# Band gap and formation energy computed for crystals that contain bromine

We used GPAW with r2SCAN to calculate the band gap and formation energy of 19 crystals that contain bromine, and the table summarizes what came out. Unlike the other columns, the mean atomic mass comes straight from the chemical formula and was not calculated.

```
crystal                     mean atomic mass (u)  band gap (eV)  formation energy (eV/atom)
LiBr (wurtzite)                               43           5.59                      −1.836
CsMgBr3 (R-3m)                                79           4.54                      −2.014
Sr2IBr3 (P-6m2)                               90           3.60                      −2.232
TlPbBr3 (R-3c)                               130           2.69                      −1.115
Cs2SnBr3Cl3 (R3m)                             81           2.32                      −1.690
Cs3P2BrCl8 (C2/m)                             59           2.26                      −1.412
Cs2Pb2Br5Cl (I4/mmm)                         112           2.01                      −1.628
K2SeBr6 (Fm-3m)                               71           1.85                      −1.136
CsAlBr2Cl2 (R3m)                              65           1.29                      −1.424
GaSnBr5 (Immm)                                84           0.53                      −0.828
CsSnI2Br (Imma)                              117           0.44                      −1.291
Cd4CBr4 (I4/mmm)                              87           0.25                      −0.288
LaGaBi2Br3 (P4/mmm)                          124           0.00                      −0.755
Pb2BrN (R-3m)                                127           0.00                      −0.081
Cu2SbBr (R-3m)                                82           0.00                      −0.062
RbHgBr3 (cubic perovskite)                   105           0.00                      −1.248
KSn2AsBr2 (P-6m2)                             85           0.00                      −0.832
RbCuAgBr4 (P4_2/mmc)                          82           0.00                      −0.873
Cs2CuPbBr6 (Fm-3m)                           102           0.00                      −1.404
```

On the whole, crystals with a higher formation energy tend to have a smaller band gap, although the trend is not without exceptions. GaSnBr5 and Cs2CuPbBr6 go against this tendency: with a formation energy of −0.828 eV/atom, GaSnBr5 exceeds Cs2CuPbBr6 (−1.404 eV/atom) in this respect, yet its band gap, 0.53 eV, is larger than that of Cs2CuPbBr6, 0.00 eV. TlPbBr3 and CsAlBr2Cl2 also go against the tendency: TlPbBr3 has the higher formation energy (−1.115 eV/atom against −1.424 eV/atom), yet its band gap is larger than that of CsAlBr2Cl2 (2.69 eV against 1.29 eV).